I calculated the band gaps of 10 crystals of space group R3m that contain selenium with PBE, running FLEUR MaX-R8.1, and set out the values in the table below. The atomic positions and cell shapes are those obtained by an earlier relaxation with PBEsol. The mean atomic mass is derived from the formula of each crystal and not from the calculations.

```
crystal      mean atomic mass (u)  band gap (eV)
Hg2TeSe                     151.9           0.00
Na2Li2SeO                    25.8           1.70
HgPbTeSe                    153.6           0.00
ZnCdTeSe                     96.1           0.76
ZnHgSe2                     106.0           0.00
Mg2Zn2TeSe3                  68.0           0.55
Zn5Se4S                      67.5           1.41
GaTlSeS                      96.3           0.00
GePbTeSe                    121.6           0.45
GeSnTeSe                     99.5           0.22
```

Similar mean atomic masses do not imply similar band gaps, as Mg2Zn2TeSe3 and Zn5Se4S show: 68.0 u and 67.5 u in mean atomic mass, but 0.55 eV and 1.41 eV in band gap. On the whole, crystals with a higher mean atomic mass have a smaller band gap, although there are exceptions.

A counterexample: GePbTeSe (mean atomic mass 121.6 u, band gap 0.45 eV) and GaTlSeS (mean atomic mass 96.3 u, band gap 0.00 eV). The mean atomic mass of GePbTeSe is higher, yet its band gap is larger. The 3 crystals that contain mercury have a mean band gap of 0.00 eV, the others one of 0.73 eV.